The effective electron mass and minimum direct gap of 11 crystals of space group C2/m were obtained from LDA calculations run in SIESTA 5.4.2, and the results are tabulated here. The geometries used here came from an earlier relaxation with r2SCAN. The column of mean atomic mass was derived from the formulas alone.

| crystal | electron mass (mₑ) | mean atomic mass (u) | minimum direct gap (eV) |
|---|---|---|---|
| ZnH8Br2N4 | 0.567 | 19.3 | 4.335 |
| Y2Si2O7 | 0.539 | 31.5 | 4.717 |
| Y2Hf2O7 | 0.476 | 58.8 | 4.440 |
| Y2Ge2O7 | 0.437 | 39.6 | 3.935 |
| Al4GeO8 | 0.424 | 23.7 | 3.924 |
| YSc2InN4 | 0.422 | 43.7 | 1.192 |
| Mg2TaN3 | 0.386 | 45.3 | 1.452 |
| Mg3ZnS4 | 0.309 | 33.3 | 1.834 |
| Mg3Zn2O5 | 0.287 | 28.4 | 3.419 |
| Ga4GeO8 | 0.257 | 36.9 | 2.154 |
| Ga2O3 | 0.230 | 37.5 | 2.138 |

Of the crystals in the table, ZnH8Br2N4 had the largest effective electron mass, at 0.567 mₑ, and Ga2O3 the smallest, at 0.230 mₑ. Crystals with a larger minimum direct gap mostly had a larger effective electron mass as well. Ga4GeO8 and YSc2InN4 went against this. With a minimum direct gap of 2.154 eV, Ga4GeO8 exceeded YSc2InN4, at 1.192 eV, yet the effective electron mass of Ga4GeO8 was 0.257 mₑ and thus smaller than the 0.422 mₑ of YSc2InN4. The 4 crystals that contain yttrium had a mean effective electron mass of 0.469 mₑ, the others one of 0.351 mₑ.